Electron affinity, band gap and ionisation energy computed for films with (0001) faces

Listed below are 13 films with (0001) faces with their electron affinity, band gap and ionisation energy, as calculated with LDA in CP2K. The geometries used here came from an earlier relaxation with PBE.

```
crystal           crystal structure                    film  electron affinity (eV)  band gap (eV)  ionisation energy (eV)
Y2O3(0001)                     R-3c                  15.2 Å                     1.3           2.51                     3.8
La2O3(0001)                   P-3m1                  12.4 Å                     2.0           3.94                     5.9
Al2O3(0001)                    R-3c                   6.6 Å                     2.3           4.92                     7.3
ScInO3(0001)                    R-3                   4.8 Å                     3.8           2.04                     5.8
TiZnO3(0001)                    R-3                  18.8 Å                     3.8           3.02                     6.8
Si15Sb2N18(0001)                  –  7 Å, Sb at the surface                     4.0           1.48                     5.5
Si15As2N18(0001)                  –  7 Å, As at the surface                     4.3           1.21                     5.5
Si3N4(0001)                  P6_3/m                   7.3 Å                     4.4           1.84                     6.2
Ti3Se4(0001)                 P6_3/m                   5.3 Å                     4.5           0.17                     4.7
Si15P2N18(0001)                   –   7 Å, P at the surface                     4.7           1.36                     6.1
Cu3AgO2(0001)                  R-3m                   6.2 Å                     5.0           0.96                     6.0
In2O3(0001)                    R-3c                   4.9 Å                     5.0           1.07                     6.1
Ge3N4(0001)                  P6_3/m                   7.8 Å                     5.6           0.56                     6.2
```

No crystal in the table exceeded Al2O3(0001) in band gap, which came to 4.92 eV, and none fell below Ti3Se4(0001), at 0.17 eV. The table showed a tendency for crystals of larger band gap to have a smaller electron affinity. An exception was In2O3(0001): its band gap of 1.07 eV was larger than the 0.17 eV of Ti3Se4(0001), yet its electron affinity, 5.0 eV, was larger than that of Ti3Se4(0001), 4.5 eV. For the 7 crystals that contain oxygen, the mean band gap came to 2.64 eV. The remaining crystals averaged 1.10 eV.